## Computed band gaps of crystals that contain strontium

This log entry collects the band gaps of 7 crystals that contain strontium, calculated at the PBEsol+U level in SIESTA 5.4.2. Before these calculations, all crystal structures had been relaxed with r2SCAN. Unlike the other columns, the mean atomic mass was not obtained from the calculations. It follows from the formula.

| crystal | mean atomic mass (u) | band gap (eV) |
|---|---|---|
| SrCaTi2O6 (P4/mmm) | 32 | 2.2 |
| SrCaTi2O6 (Cmmm) | 32 | 2.2 |
| BaSrZr2O6 (P4/mmm) | 50 | 3.1 |
| BaSrTi2O6 (P4/mmm) | 42 | 2.0 |
| Sr2HfSnO6 (Fm-3m) | 57 | 3.9 |
| Ba2SrTi3O9 (Cmmm) | 43 | 2.1 |
| BaSrHf2O6 (P4/mmm) | 68 | 3.5 |

- Crystals with a higher mean atomic mass tend to have a larger band gap as well, though not in every case.
- An exception is BaSrTi2O6 against SrCaTi2O6 (P4/mmm). Its mean atomic mass is higher (42 u against 32 u), yet its band gap is smaller (2.0 eV against 2.2 eV).
- Among the 4 crystals that contain titanium, the mean band gap comes to 2.1 eV, while the others have a mean of 3.5 eV.